Computed Debye temperature and lattice parameter b of crystals of space group Immm that contain carbon

The table lists 14 crystals of space group Immm that contain carbon together with their Debye temperature and lattice parameter b. All values were calculated with PET-OMAD-S in UPET 0.3.1.

\begin{tabular}{lrr}
\hline
crystal & elastic Debye temperature (K) & b (Å) \\
\hline
Ti3CN2 & 914.02 & 4.22 \\
NbV3SiC3 & 625.77 & 4.53 \\
KC & 227.11 & 5.99 \\
ZrTa2C3 & 531.51 & 4.51 \\
ZrTa6C7 & 505.47 & 4.47 \\
HfTa2C3 & 499.63 & 4.49 \\
Ti3C2N & 888.31 & 4.26 \\
Ta2VC3 & 559.36 & 4.36 \\
Ta3NbSiC3 & 461.09 & 4.66 \\
TiTa2C3 & 567.54 & 4.39 \\
Hf2TaC3 & 517.72 & 4.54 \\
Hf2TiC3 & 566.81 & 4.53 \\
ZrHf2C3 & 533.39 & 4.63 \\
NbAl2C3 & 737.89 & 4.37 \\
\hline
\end{tabular}

- Compare the columns for Debye temperature and lattice parameter b. Where the Debye temperature is higher, the lattice parameter b is mostly smaller.
- Not every pair fits. Compare ZrHf2C3 (Debye temperature 533.39 K, lattice parameter b 4.63 Å) with HfTa2C3 (Debye temperature 499.63 K, lattice parameter b 4.49 Å). The Debye temperature is higher for ZrHf2C3, and yet the lattice parameter b is larger.
- Of the crystals in the table, 4 contain titanium. These have a mean Debye temperature of 734.17 K. The other crystals have a mean of 519.89 K.